# Table of lattice parameters a for crystals of space group Pmc2_1 that contain silicon

The lattice parameters a of 11 crystals of space group Pmc2_1 that contain silicon follow. They were calculated with SIESTA, using PBEsol. The mean atomic mass is taken directly from the formula.

```
crystal	a (Å)	mean atomic mass (u)
HfSiC2	3.35	57.65
Ni2SiGe	3.40	54.53
Pd2SiGe	3.47	78.39
VPt2Si3	3.48	87.56
Pt2MoSi3	3.49	95.06
PdPt3Si4	3.56	100.50
TaPt2Si3	3.56	109.23
TiCo2NiSi2	3.59	46.77
Pt2SiGe	3.68	122.72
ZrTiSi2	3.70	48.82
ZrTaSi2	3.75	82.09
```

The largest lattice parameter a belongs to ZrTaSi2, at 3.75 Å. The smallest lattice parameter a belongs to HfSiC2, at 3.35 Å. In this table the mean atomic mass and the lattice parameter a show no clear relation. The lattice parameter a increases step by step in Ni2SiGe 3.40 Å, Pd2SiGe 3.47 Å, Pt2SiGe 3.68 Å. Only one element changes, down the group.